This table covers 10 films that contain nickel. For each crystal it gives the surface energy and work function. The values come from calculations with PBEsol, run in the unnamed plane-wave code.

| crystal | crystal structure | film | surface energy (J/m²) | work function (eV) |
|---|---|---|---|---|
| CoNiRu(010) | P2_1/m | 5.1 Å | 2.932 | 4.60 |
| NiRuSi2(100) | Pmn2_1 | 4.5 Å | 2.321 | 4.78 |
| NiRuGe2(001) | P2_1 | 9.5 Å | 2.145 | 4.57 |
| NiGe(100) | Pnma | 5.3 Å | 1.885 | 4.52 |
| AlNiCu(11-20) | P3m1 | 6.7 Å | 1.829 | 4.46 |
| NiPtSiGe(100) | Pmn2_1 | 7.1 Å | 1.704 | 4.82 |
| AlGa8Ni6(0001) | R-3 | 9.7 Å | 1.604 | 4.39 |
| Al5NiCu2Ag2(010) | Cm | 6.1 Å | 1.427 | 4.66 |
| Ni2AsP(010) | C2/m | 5.2 Å | 1.345 | 4.96 |
| NiBiP(100) | Pca2_1 | 12.0 Å | 0.483 | 4.21 |

Knowing the surface energy of a crystal here says little about its work function. The work function ranges from 4.21 eV for NiBiP(100) to 4.96 eV for Ni2AsP(010).